Minimum direct gap, effective electron mass and formation energy for a set of crystals that contain strontium

The following table gives calculated values for 9 crystals that contain strontium: the minimum direct gap, effective electron mass and formation energy, obtained with r2SCAN in the unnamed code.

```
crystal            minimum direct gap (eV)  electron mass (mₑ)  formation energy (eV/atom)
SrHfAl2O6 (Imm2)                     4.614               1.150                     −3.3343
Ba2SrZr3O9 (Pmm2)                    4.043               0.525                     −3.5816
Ba2SrF6 (P-3m1)                      7.348               0.510                     −4.1899
Sr3TeO6 (R-3)                        4.443               0.456                     −2.5411
Sr2HfPbO6 (I4/m)                     3.016               0.412                     −2.7723
Sr3SeS2 (P-3m1)                      3.227               0.411                     −2.4470
SrMg2AsP (P4mm)                      2.111               0.371                     −1.0161
Sr2HfPbO6 (Fm-3m)                    3.254               0.342                     −2.7221
SrCd2AsP (P4mm)                      1.113               0.249                     −0.6138
```

With −0.6138 eV/atom, the formation energy of SrCd2AsP is the highest in the table. The formation energy of Ba2SrF6, −4.1899 eV/atom, is the lowest. On the whole, the formation energy and the effective electron mass move in opposite directions: where the formation energy is higher, the effective electron mass is mostly smaller. Compare SrHfAl2O6 with Ba2SrF6: the formation energy is higher for SrHfAl2O6 (−3.3343 eV/atom) than for Ba2SrF6 (−4.1899 eV/atom), while the effective electron mass of SrHfAl2O6 (1.150 mₑ) is larger than that of Ba2SrF6 (0.510 mₑ). This is an exception to the tendency. Whether every crystal here can be made is not something these calculations answer, and some exist only on paper.